# Computed density and elastic constant C44 across crystals that contain lithium

Here are 14 crystals that contain lithium with their density and elastic constant C44. Every value was computed with MACE-MPA-0, and the runs were done in MACE.

| crystal | density (g/cm³) | C44 (GPa) |
|---|---|---|
| BaLi4N2 (I4_1/amd) | 3.018 | 13.1 |
| Li3Ag3AsP (P3m1) | 5.431 | 14.5 |
| Li2Pd3Se8S (R-3m) | 5.356 | 6.3 |
| Ca2LiIn (Heusler) | 2.866 | 25.1 |
| LiPO2 (R-3m) | 2.994 | 20.0 |
| Li2NbSbO6 (R-3) | 4.901 | 102.4 |
| LiZn2Ru (Heusler) | 7.178 | 60.7 |
| LiGaO2 (P4/mmm) | 5.203 | 138.9 |
| LiY3Se2S3 (P-62m) | 2.720 | 2.8 |
| Li4Au2SnPb (R3m) | 8.582 | 18.0 |
| Li2NbOsN6 (R-3) | 5.146 | 59.2 |
| LiAlTe2 (R3m) | 3.981 | 10.4 |
| LiAg2 (cubic Laves) | 6.070 | 29.6 |
| Li2BiPO6 (R3) | 5.388 | 6.3 |

At the top of the range, the density of Li4Au2SnPb is highest, at 8.582 g/cm³. At the bottom sits LiY3Se2S3, with 2.720 g/cm³. In this table, the density and the elastic constant C44 show no clear relation to each other. The density hardly separates LiGaO2 from Li2NbOsN6 (5.203 g/cm³ against 5.146 g/cm³), while the elastic constant C44 does, at 138.9 GPa and 59.2 GPa.